## Table of transverse speed of sound and shear modulus for crystals that contain silver

The 12 crystals that contain silver in this table are compared by transverse speed of sound and shear modulus. The calculations used PET-OMat-S and were run in UPET. Unlike the calculated properties, the mean atomic mass requires nothing beyond the formula.

```
crystal      structure  transverse speed of sound (km/s)  mean atomic mass (u)  shear modulus (GPa)
AgAu3       Cu3Au type                               1.0                   175                 17.6
GaInAg2Te4        Aem2                               1.5                   114                 12.7
La2CuAg         P4/mmm                               1.6                   112                 18.6
Cu5AgSn6           R-3                               1.8                    95                 24.0
CoCu4Ag3          Pmm2                               1.8                    80                 30.6
Zn2AlAgTe4       I-42m                               1.9                    97                 18.4
NaAg2PS4         I-42m                               2.1                    50                 15.5
Co2Cu4Ag          C2/m                               2.3                    69                 49.0
NiAgRh2         I4/mmm                               2.4                    93                 60.9
Mg2CoAg         P4/mmm                               2.5                    54                 34.3
Zr2AgC        P6_3/mmc                               2.5                    76                 44.8
TiGa2Ag         P4/mmm                               2.6                    74                 49.1
```

With some exceptions, the crystals with higher transverse speeds of sound are those with lower mean atomic masses. Zr2AgC and NaAg2PS4 run against this tendency. Although the transverse speed of sound of Zr2AgC is higher, 2.5 km/s as against 2.1 km/s, its mean atomic mass (76 u) is higher than that of NaAg2PS4 (50 u).